### Table of maximum shift of a host atom and outward shift of the neighbours for point defects in crystals that contain indium

Each row gives one of 14 point defects in crystals that contain indium. The columns hold the maximum shift of a host atom and outward shift of the neighbours, as calculated with PET-OMat-S in UPET 0.3.1.

```
crystal,crystal structure,defect,max. shift of a host atom (Å),mean outward shift of neighbours (Å)
InB2N3,–,"N vacancy, sheet, cell of 23 atoms",0.6,0.30
InAlN2,Pmc2_1,"In-on-Al antisite, cell of 32 atoms",0.2,0.22
Sc2GaInO6,R3,"Sc vacancy (site 1 of 2), cell of 39 atoms",0.2,0.20
AlGa2In3P6,P31m,"In-on-P antisite (next to 1 Al and 3 In), cell of 36 atoms",0.4,0.19
Al3InAs3P,Pm,"Al-on-P antisite, cell of 32 atoms",0.2,0.15
InAs,zinc blende,"In-on-As antisite, cell of 32 atoms",0.1,0.14
Al2GaIn2As5,R3m,"As-on-Al antisite (site 1 of 2), cell of 30 atoms",0.2,0.13
Sc2InN3,I4/mmm,"In-on-Sc antisite, cell of 30 atoms",0.1,0.05
Sc4InN5,C2/m,"N vacancy (next to 1 In and 5 Sc), cell of 29 atoms",0.3,0.04
In4PN3,P-43m,"N vacancy, cell of 31 atoms",0.4,0.02
Ga2InSbN2,Imm2,"Sb-on-In antisite, cell of 30 atoms",0.1,-0.01
Al2GaIn3N6,P3m1,"N vacancy (next to 1 Ga and 3 In), cell of 35 atoms",0.2,-0.07
GaInCu2O4,P2/m,"O vacancy (next to 1 Cu, 1 Ga and 2 In), cell of 31 atoms",0.4,-0.15
AlGa3In2Sb6,P3m1,"In vacancy (site 1 of 2), cell of 35 atoms",0.5,-0.45
```

The outward shift of the neighbours ranges from −0.45 Å for the In vacancy in AlGa3In2Sb6 to 0.30 Å for the N vacancy in InB2N3. These data show no clear trend of maximum shift of a host atom with outward shift of the neighbours.